Using Quantum ESPRESSO 7.5 with PBEsol, we calculated the outward shift of the neighbours and maximum shift of a host atom of 12 point defects in crystals that contain selenium. The results are tabulated here.

| crystal | crystal structure | defect | mean outward shift of neighbours (Å) | max. shift of a host atom (Å) |
|---|---|---|---|---|
| Zn6Te5Se | P31m | Te vacancy (site 1 of 2), cell of 35 atoms | -0.35 | 0.75 |
| InTlSe2 | I4/mcm | Se vacancy, cell of 31 atoms | -0.23 | 0.28 |
| Cd3Se2S | P-3m1 | S vacancy, cell of 23 atoms | 0.08 | 0.09 |
| ZnCd2SeS2 | P3m1 | Se vacancy, cell of 23 atoms | -0.31 | 0.56 |
| Pb6Te2Se3S | Pm | Se-on-Pb antisite (site 6 of 6), cell of 24 atoms | -0.09 | 0.41 |
| K2Ag2TeSe | P4mm | K vacancy (next to 4 Ag, 4 Se and 1 Te), cell of 23 atoms | -0.06 | 0.18 |
| Pb3SeS2 | I4/mmm | Pb vacancy (next to 2 S and 4 Se), cell of 29 atoms | 0.07 | 0.09 |
| ZnCu2SiSe4 | I-4 | Cu-on-Si antisite, cell of 32 atoms | 0.02 | 0.10 |
| Mn3Te2Se | P-3m1 | Te-on-Mn antisite (next to 6 Te), cell of 24 atoms | 0.26 | 0.26 |
| Pb5TeSe4 | R-3m | Se-on-Pb antisite (site 1 of 3), cell of 30 atoms | -0.06 | 0.33 |
| HgSe | zinc blende | Hg-on-Se antisite, cell of 32 atoms | 0.21 | 0.21 |
| Zn6TeSe3S2 | P3m1 | Se-on-S antisite (site 2 of 2), cell of 36 atoms | 0.09 | 0.09 |

The data show a tendency for maximum shift of a host atom to be smaller where outward shift of the neighbours is larger. For the Te-on-Mn antisite in Mn3Te2Se and the Pb vacancy in Pb3SeS2, the trend is reversed: 0.26 Å against 0.07 Å in outward shift of the neighbours, but 0.26 Å against 0.09 Å in maximum shift of a host atom, so the maximum shift of a host atom of the Te-on-Mn antisite in Mn3Te2Se is larger.